# Computed change in volume per atom and distance to the site's neighbours for point defects in crystals that contain boron

Runs in SevenNet 0.13.0 with SevenNet-l3i5 gave the change in volume per atom and distance to the site's neighbours of the 11 point defects in crystals that contain boron listed in the table.

| crystal | crystal structure | defect | change in volume (%) | mean distance to neighbours (Å) |
|---|---|---|---|---|
| LaB2ClO4 | P-1 | F-doped, cell of 32 atoms | 0.04 | 1.39 |
| InBO3 | R-3c | Cl-doped, cell of 40 atoms | 4.21 | 1.83 |
| Al3B2As3P2 | R3m | Si-doped, cell of 30 atoms | 0.13 | 1.99 |
| Mg3BN3 | P6_3/mmc | F-doped, cell of 42 atoms | 1.25 | 2.06 |
| BaB6 | Pm-3m | 2.08% Cl | 2.12 | 2.13 |
| Fe2B | I4/mcm | N-doped, cell of 24 atoms | -0.82 | 2.15 |
| MnB2 | P6/mmm | Fe-doped, cell of 24 atoms | 1.35 | 2.25 |
| Ta3Nb3B4C2 | P-3m1 | O-doped, cell of 36 atoms | 1.08 | 2.40 |
| BP | wurtzite | 2.78% Sn | 1.89 | 2.43 |
| ScTaB4 | Pmmm | Zr-doped, cell of 24 atoms | 0.59 | 2.50 |
| Ti6Sn2B | P-62m | Sb-doped, cell of 27 atoms | -0.14 | 2.82 |

Comparing the change in volume per atom with the distance to the site's neighbours gave no clear pattern for this set.